**Calculated Fermi velocity, elastic constant C44 and bulk modulus of elemental crystals**

Below are 9 elemental crystals. Their Fermi velocity, elastic constant C44 and bulk modulus come from PBE calculations run in the unnamed code.

| crystal | structure | mean Fermi velocity (×10⁵ m/s) | C44 (GPa) | bulk modulus (GPa) |
|---|---|---|---|---|
| Al | fcc | 15.044 | 35 | 78.30 |
| Ag | fcc | 13.904 | 42 | 91.51 |
| Ti | hcp | 2.715 | 43 | 111.95 |
| Cu | fcc | 10.784 | 80 | 142.36 |
| Fe | bcc | 3.969 | 106 | 194.73 |
| Rh | fcc | 5.967 | 187 | 258.05 |
| Cr | bcc | 5.234 | 102 | 259.50 |
| Fe | hcp | 3.598 | 174 | 291.88 |
| Ir | fcc | 7.573 | 257 | 349.06 |

On the whole, the bulk modulus rises with the elastic constant C44: where the elastic constant C44 is higher, the bulk modulus tends to be higher too. Compare Fe (bcc) and Cr: the elastic constant C44 is 106 GPa for Fe (bcc) and 102 GPa for Cr, while the bulk modulus is 194.73 GPa and 259.50 GPa. So here the higher elastic constant C44 goes with the lower bulk modulus. The bulk modulus is highest for Ir (349.06 GPa) and lowest for Al (78.30 GPa).